The table lists gap between filled and empty levels and defect formation energy for 11 point defects in crystals that contain tin, calculated with PBE in CP2K.

| crystal | crystal structure | defect | gap between filled and empty levels (eV) | defect formation energy (eV) |
|---|---|---|---|---|
| Ba2ZrSnO6 | I4/m | Ba interstitial, cell of 31 atoms | 0.1 | 11.4 |
| Hf2SiSnO8 | I-4m2 | Sn-on-Hf antisite (4-fold site), cell of 48 atoms | 2.7 | 7.0 |
| Ba3Hf2SnO9 | P-3m1 | Sn-on-Hf antisite, cell of 30 atoms | 2.6 | 6.7 |
| Hf4Si2GeSnO16 | P-4m2 | O vacancy (site 1 of 4), cell of 23 atoms | 1.5 | 5.5 |
| HfSnO4 | Cmmm | O vacancy (next to 1 Hf and 2 Sn), +1.6% biaxial strain in the (100) plane, cell of 23 atoms | 0.7 | 3.9 |
| SnS2 | – | S-on-Sn antisite, sheet, cell of 36 atoms | 1.4 | 3.1 |
| CdSnF6 | R-3 | Cu interstitial, cell of 33 atoms | 0.0 | 2.0 |
| Si3Ge4Sn | Pmm2 | Ge vacancy (next to 2 Si and 2 Sn), cell of 31 atoms | 0.0 | 1.9 |
| Si2Sn | C2/m | Sn-on-Si antisite (next to 3 Si and 1 Sn), cell of 36 atoms | 0.4 | 0.4 |
| Si6Ge7Sn | R3m | Li interstitial, cell of 43 atoms | 0.0 | 0.4 |
| Si2GeSn | P-4m2 | Li interstitial, cell of 33 atoms | 0.0 | 0.2 |

Mean gap between filled and empty levels: 1.9 eV for the 4 crystals that contain hafnium, 0.3 eV for the rest. Crystals with a higher defect formation energy mostly have a larger gap between filled and empty levels. The Ba interstitial in Ba2ZrSnO6 is an exception: its defect formation energy is higher than that of the O vacancy in Hf4Si2GeSnO16 (11.4 eV against 5.5 eV), yet its gap between filled and empty levels is smaller (0.1 eV against 1.5 eV). Each defect is neutral, and its energy assumes exchange of atoms with the pure elements.